## Calculated volume per atom and minimum direct gap of crystals that contain boron

The table below lists the volume per atom and minimum direct gap of 13 crystals that contain boron, all calculated with PBEsol in VASP.

<table>
<tr><th>crystal</th><th>volume per atom (Å³)</th><th>minimum direct gap (eV)</th></tr>
<tr><td>B4C3 (R-3m)</td><td>6.263</td><td>2.21</td></tr>
<tr><td>AlB4N5 (R3m)</td><td>6.745</td><td>3.74</td></tr>
<tr><td>YAlB2N4 (P3m1)</td><td>9.515</td><td>1.38</td></tr>
<tr><td>Al7BN8 (Cm)</td><td>9.835</td><td>4.05</td></tr>
<tr><td>Sc2GaBN4 (Pm)</td><td>10.333</td><td>1.79</td></tr>
<tr><td>InB2PN2 (P3m1)</td><td>10.973</td><td>0.33</td></tr>
<tr><td>ScIn3B2N6 (Cm)</td><td>11.627</td><td>0.51</td></tr>
<tr><td>AlIn2BN4 (P3m1)</td><td>11.797</td><td>0.54</td></tr>
<tr><td>B4SbAsP2 (Pmm2)</td><td>13.490</td><td>0.73</td></tr>
<tr><td>B6Sb5P (P31m)</td><td>16.650</td><td>1.00</td></tr>
<tr><td>BaSc2B2O7 (R32)</td><td>17.524</td><td>4.27</td></tr>
<tr><td>YScB2S6 (R-3)</td><td>20.060</td><td>1.95</td></tr>
<tr><td>In2BAsP2 (Imm2)</td><td>20.770</td><td>0.60</td></tr>
</table>

A plot of the minimum direct gap against the volume per atom would show the points scattered without a clear trend. The minimum direct gap is largest for BaSc2B2O7, at 4.27 eV, and smallest for InB2PN2, at 0.33 eV. If we split the table into the 4 crystals that contain indium and the remaining ones, the mean minimum direct gap is 0.49 eV for the first group and 2.35 eV for the second.

Whether all of these crystals can be made is not something these calculations reveal, and some exist only on paper.